# Table of effective hole mass, formation energy and density for crystals of four elements

The table below lists the effective hole mass, formation energy and density of 7 crystals of four elements. All values were calculated with PBEsol in GPAW 26.7.0.

| crystal | structure | hole mass (mₑ) | formation energy (eV/atom) | density (g/cm³) |
|---|---|---|---|---|
| MgTi2GeO6 | R3 | 5.0 | −2.6082 | 4.4 |
| Cs2LiScCl6 | R-3m | 1.6 | −2.1628 | 3.3 |
| YScGaN3 | P3m1 | 0.6 | −1.3004 | 5.9 |
| Al2In2Se3S3 | C2 | 0.6 | −0.7191 | 4.9 |
| Cd2PbSeS2 | P3m1 | 0.6 | −0.4816 | 5.6 |
| B3SbAsP | P3m1 | 0.3 | 0.0659 | 5.0 |
| Al3Ga2BAs6 | P31m | 0.2 | −0.2619 | 4.5 |

As a general tendency, the formation energy and the effective hole mass move in opposite directions: crystals whose formation energy is higher usually have a smaller effective hole mass. This does not hold for B3SbAsP and Al3Ga2BAs6. Although B3SbAsP has the higher formation energy of the two (0.0659 eV/atom against −0.2619 eV/atom), its effective hole mass is larger, at 0.3 mₑ against 0.2 mₑ. The two ends of the formation energy column are B3SbAsP, whose value of 0.0659 eV/atom is the highest, and MgTi2GeO6, whose value of −2.6082 eV/atom is the lowest.

The calculations describe the crystals as given, but they do not establish that all of them can be made. Some have so far existed only on paper.